# Band gap, ionisation energy and surface energy of films with (100) faces that contain oxygen

For 11 films with (100) faces that contain oxygen, the table gives the band gap, ionisation energy and surface energy. These values come from calculations with PBE, carried out in GPAW.

| crystal | crystal structure | film | band gap (eV) | ionisation energy (eV) | surface energy (J/m²) |
|---|---|---|---|---|---|
| Na2HgO2(100) | I4/mmm | 6.9 Å | 0.9 | 3.19 | 0.499 |
| Bi2SeO2(100) | I4/mmm | 3.9 Å | 1.5 | 4.99 | 0.292 |
| TiO2(100) | P4_2/mnm | 11.6 Å | 2.1 | 7.61 | 0.645 |
| MgZnO2(100) | C2/m | 19.3 Å | 2.2 | 5.16 | 0.741 |
| Mg2ZnO3(100) | C2/m | 19.2 Å | 2.5 | 5.16 | 0.755 |
| Si3GeO8(100) | Cmmm | 9.1 Å | 2.9 | 7.74 | 1.130 |
| YTaO4(100) | P2_1 | 5.2 Å | 3.0 | 6.71 | 0.981 |
| ZrHfO4(100) | P2_1 | 5.1 Å | 3.4 | 7.33 | 1.388 |
| Al2O3(100) | C2/m | 11.6 Å | 4.3 | 6.93 | 0.601 |
| SiO2(100) | Pna2_1 | 5.1 Å | 5.5 | 8.36 | 0.665 |
| AlPO4(100) | I-4 | 5.1 Å | 5.7 | 8.39 | 0.501 |

The largest band gap in the table belongs to AlPO4(100), at 5.7 eV, and the smallest to Na2HgO2(100), at 0.9 eV. On the whole, crystals with a larger band gap also have a higher ionisation energy, though the pattern is not without exceptions. YTaO4(100) does not fit this tendency: its band gap is larger than that of TiO2(100) (3.0 eV against 2.1 eV), yet its ionisation energy is lower (6.71 eV against 7.61 eV).